Below are 12 films with (001) faces. The work function and density of states near the Fermi level in the table come from LDA calculations run in Quantum ESPRESSO 7.5. Before these calculations, the structures had been relaxed with PBE.

```
crystal,crystal structure,film,work function (eV),DOS within 0.2 eV of the Fermi level (states/eV per atom)
YScP2(001),–,"11 Å, Y at the surface",4.2,0.139
HfC(001),rock salt,7.0 Å,4.2,0.170
ZrSi(001),Cmcm,17.0 Å,3.8,0.380
Cu2As(001),P4/nmm,17.8 Å,5.0,0.414
InCuHg2P2(001),–,"7 Å, Hg at the surface",5.3,0.500
W2MoSi6(001),–,"10 Å, W at the surface",5.1,0.514
Te(001),Pm-3m,6.4 Å,4.9,0.776
TiNiSi(001),Pnma,10.5 Å,4.2,0.833
Au2Mo3(001),–,"8 Å, Au at the surface",5.4,0.951
Fe(001),–,"10 Å, Fe at the surface",4.3,1.230
Pt(001),–,"10 Å, Pt at the surface",6.1,1.891
Pt3Rh2(001),–,"10 Å, Rh at the surface",5.5,2.122
```

- The extremes of the density of states near the Fermi level are Pt3Rh2(001) at 2.122 states/eV per atom and YScP2(001) at 0.139 states/eV per atom.
- There is a tendency for the density of states near the Fermi level to be higher where the work function is larger.
- Cu2As(001) and TiNiSi(001) go against this: the work function of Cu2As(001) is larger (5.0 eV against 4.2 eV), yet its density of states near the Fermi level is lower (0.414 states/eV per atom against 0.833 states/eV per atom).